# Density, maximum zone-centre phonon frequency without LO shift, volume per atom and minimum optical phonon frequency for a set of crystals of three elements

The table below lists the density, maximum zone-centre phonon frequency without LO shift, volume per atom and minimum optical phonon frequency of 8 crystals of three elements, calculated with PET-MAD-S 1.6 in UPET.

| crystal | structure | density (g/cm³) | max. phonon at Γ, no LO shift (cm⁻¹) | volume per atom (Å³) | min. optical phonon at Γ (cm⁻¹) |
|---|---|---|---|---|---|
| CsAlH4 | Pnma | 2.3 | 1803.7 | 19.55 | 30.85 |
| Li2NCl | P-6m2 | 2.0 | 1466.7 | 12.91 | 49.65 |
| Zr3GeO8 | Pmmm | 5.4 | 845.4 | 12.04 | 61.47 |
| Sc4N3F3 | C2 | 3.6 | 680.8 | 12.84 | 140.09 |
| MoSiC2 | P-4m2 | 5.3 | 672.0 | 11.68 | 215.60 |
| GaBiN2 | P-4m2 | 8.1 | 534.6 | 15.63 | 126.56 |
| Pt2SiPb | Pmc2_1 | 13.2 | 356.9 | 19.68 | 42.74 |
| BaSrBi | Imm2 | 5.7 | 113.4 | 41.99 | 40.08 |

Of all the crystals here, Pt2SiPb has the highest density (13.2 g/cm³), while Li2NCl has the lowest (2.0 g/cm³). On the whole, the maximum zone-centre phonon frequency without LO shift tends to be lower where the density is higher. Compare CsAlH4 and Li2NCl: the density is higher for CsAlH4 (2.3 g/cm³, against 2.0 g/cm³), but the maximum zone-centre phonon frequency without LO shift is higher (1803.7 cm⁻¹, against 1466.7 cm⁻¹).